Crystals of space group R3m: Fermi velocities

We run the unnamed code with r2SCAN on 13 crystals of space group R3m and report their calculated Fermi velocities in the table. The structures come from a prior relaxation with PBEsol. Unlike the other columns, the mean atomic mass depends only on the formula.

```
crystal   mean Fermi velocity (×10⁵ m/s)  mean atomic mass (u)
ZrHfCN                              8.96                 73.93
ZrHfN2                              6.81                 74.43
SrZnGaPt                            6.53                104.45
CaZnGaPt                            6.23                 92.57
BaZnGaPt                            5.96                116.88
HfTiN2                              5.11                 63.59
SiGeSn2                             4.71                 84.53
LaZnGaPt                            4.11                117.27
HfWSiC                              4.05                100.61
WSiC2                               3.48                 58.99
TiMoGe                              1.93                 72.15
InCuO2                              1.85                 52.59
YbTlSeS                             1.50                122.12
```

Of all entries, ZrHfCN has the highest Fermi velocity, at 8.96 ×10⁵ m/s, and YbTlSeS has the lowest, at 1.50 ×10⁵ m/s. The Fermi velocity does not follow the mean atomic mass in any clear way here.